For this exercise I calculated the Debye temperature, elastic constant C33 and bulk modulus of 16 crystals that contain nitrogen with PBE, running CP2K, and collected the results in the table below. The mean atomic mass column is taken from the formula, not from the calculations. These results do not show that every crystal here can be made, and a few exist only on paper.

| crystal | structure | elastic Debye temperature (K) | mean atomic mass (u) | C33 (GPa) | bulk modulus (GPa) |
|---|---|---|---|---|---|
| GaB2PN2 | P3m1 | 808 | 25.1 | 503.74 | 194 |
| GaBPN | P3m1 | 751 | 31.4 | 414.33 | 155 |
| LiCSN | P6_3mc | 246 | 16.3 | 60.81 | 15 |
| GaInN2 | P-4m2 | 459 | 53.1 | 200.62 | 141 |
| Ga2InN3 | I-4m2 | 501 | 49.4 | 216.37 | 150 |
| AlB2PN2 | P3m1 | 1019 | 17.9 | 512.70 | 200 |
| Sc3In2N5 | I4/mmm | 641 | 43.5 | 291.24 | 181 |
| Co2NCl | P-4m2 | 326 | 41.8 | 222.59 | 104 |
| AlIn2N3 | P-3m1 | 557 | 49.8 | 391.80 | 181 |
| HfNbN2 | P-6m2 | 580 | 74.9 | 709.87 | 271 |
| HfNbN2 | P4/mmm | 533 | 74.9 | 598.04 | 287 |
| Ta2NbN3 | P-6 | 565 | 82.8 | 630.14 | 294 |
| Li3N | P6/mmm | 765 | 8.7 | 143.27 | 52 |
| ScAlN2 | P4/mmm | 970 | 25.0 | 371.28 | 213 |
| YAl2InN4 | P-42m | 483 | 39.2 | 208.54 | 144 |
| ScInN2 | P-4m2 | 397 | 46.9 | 155.37 | 129 |

No crystal in the table has an elastic constant C33 above that of HfNbN2 (P-6m2) (709.87 GPa) or below that of LiCSN (60.81 GPa). I see a tendency for elastic constant C33 and bulk modulus to go up together, with some exceptions.

Among the exceptions I count GaB2PN2 and ScAlN2. Here the crystal with the higher elastic constant C33, GaB2PN2 (503.74 GPa against 371.28 GPa), has the lower bulk modulus (194 GPa against 213 GPa). A mean elastic constant C33 of 646.02 GPa holds for the 3 crystals that contain niobium, and one of 284.05 GPa for all others.